## Maximum shift of a host atom and outward shift of the neighbours calculated for germanium vacancies in crystals that contain germanium

We consider 9 germanium vacancies in crystals that contain germanium. Their maximum shift of a host atom and outward shift of the neighbours were calculated at the PET-OMat-S level with UPET 0.3.1 and are listed in the table.

| crystal | crystal structure | defect | max. shift of a host atom (Å) | mean outward shift of neighbours (Å) |
|---|---|---|---|---|
| Si3Ge3N8 | P-6 | Ge vacancy, cell of 27 atoms | 0.20 | 0.1 |
| SiGe5N8 | Cc | Ge vacancy (site 5 of 5), cell of 27 atoms | 0.24 | 0.0 |
| GeSnS4 | – | Ge vacancy, sheet, cell of 23 atoms | 0.91 | -0.1 |
| Si7Ge5 | Cm | Ge vacancy (site 5 of 5), cell of 35 atoms | 2.06 | -0.6 |
| Si2GeC | R3m | Ge vacancy (site 2 of 2), cell of 31 atoms | 0.56 | -0.5 |
| GeO2 | P4_2/mnm | Ge vacancy, −0.5% biaxial strain in the (001) plane, cell of 23 atoms | 0.09 | 0.1 |
| Si3Ge | P3m1 | Ge vacancy (next to 1 Ge and 3 Si), cell of 35 atoms | 0.43 | -0.4 |
| SiGe | C2/c | Ge vacancy, cell of 63 atoms | 0.40 | -0.3 |
| SiGe11 | P3m1 | Ge vacancy (site 6 of 11), cell of 47 atoms | 0.55 | -0.2 |

The largest maximum shift of a host atom in the table belongs to the Ge vacancy in Si7Ge5 (2.06 Å), and the smallest to the Ge vacancy in GeO2 (0.09 Å). In general, the maximum shift of a host atom is smaller where the outward shift of the neighbours is larger, with some exceptions. The Ge vacancy in GeSnS4 runs against this trend. Its outward shift of the neighbours is larger than that of the Ge vacancy in Si3Ge (-0.1 Å against -0.4 Å), yet its maximum shift of a host atom is larger (0.91 Å against 0.43 Å).